## Crystals that contain vanadium, calculated maximum atomic spin moments

Calculated maximum atomic spin moments of 10 crystals that contain vanadium (LAK, VASP). Geometries come from a prior relaxation with PBE. The formula alone gives the mean atomic mass. It is not a calculated result.

```
crystal    structure  max. spin moment of an atom (μB)  mean atomic mass (u)
HfVO4          P-4m2                               1.1                  48.9
VAl3N          Pm-3m                               1.1                  29.2
HfV3O8          Cmmm                               1.1                  38.3
V3WO8           Pmmm                               1.7                  38.7
NbVO4          P-4m2                               1.8                  34.6
HfTiVN3         C2/c                               1.9                  53.2
NbVCrN3          P-6                               1.9                  39.6
Zr3VN4         Pm-3m                               2.2                  47.6
Mg7V          I4/mmm                               2.8                  27.6
V3MnAg2O8        R3m                               4.4                  39.4
```

Averaged over the 3 crystals that contain hafnium, the maximum atomic spin moment is 1.4 μB. Over the others it is 2.3 μB. The mean atomic mass does not follow the maximum atomic spin moment in any clear way here.